We calculated the band gap, electron affinity and ionisation energy of 9 films with (11-20) faces. The calculations used HSE06 and were run in VASP 6.6.1. The structures used here were relaxed with r2SCAN before these calculations were made.

| crystal | crystal structure | film | band gap (eV) | electron affinity (eV) | ionisation energy (eV) |
|---|---|---|---|---|---|
| AlP(11-20) | NiAs type | 7.2 Å | 0.3 | 5.93 | 6.25 |
| In4CdP4Se(11-20) | R3m | 6.3 Å | 1.4 | 4.29 | 5.67 |
| AlIn2P2N(11-20) | P3m1 | 7.7 Å | 1.6 | 4.14 | 5.77 |
| Al2PN(11-20) | R3m | 5.2 Å | 1.7 | 4.02 | 5.73 |
| HgCdTe2(11-20) | R3m | 9.4 Å | 1.6 | 3.95 | 5.56 |
| Al3GaBiAs3(11-20) | R3m | 8.3 Å | 1.4 | 3.80 | 5.17 |
| TiO2(11-20) | P6_222 | 6.7 Å | 4.3 | 3.64 | 7.90 |
| GaInP2(11-20) | P3m1 | 10.0 Å | 2.1 | 3.59 | 5.70 |
| TiSiC2(11-20) | P3m1 | 9.7 Å | 1.7 | 2.86 | 4.59 |

As a tendency, the band gap is smaller in crystals whose electron affinity is larger. Compare AlIn2P2N(11-20) with Al3GaBiAs3(11-20). The electron affinity is 4.14 eV for AlIn2P2N(11-20) and 3.80 eV for Al3GaBiAs3(11-20). The band gap is 1.6 eV for AlIn2P2N(11-20) and 1.4 eV for Al3GaBiAs3(11-20), so it is larger for the crystal with the larger electron affinity.

TiO2(11-20) and TiSiC2(11-20) form one more exception. The electron affinity is larger for TiO2(11-20) (3.64 eV) than for TiSiC2(11-20) (2.86 eV). The band gap, however, is larger for TiO2(11-20). It is 4.3 eV, compared with 1.7 eV for TiSiC2(11-20). Compare TiO2(11-20) (electron affinity 3.64 eV, band gap 4.3 eV) with GaInP2(11-20) (electron affinity 3.59 eV, band gap 2.1 eV). The electron affinities nearly match, the band gaps do not. TiO2(11-20) has the largest band gap in the table, 4.3 eV. AlP(11-20) has the smallest, 0.3 eV.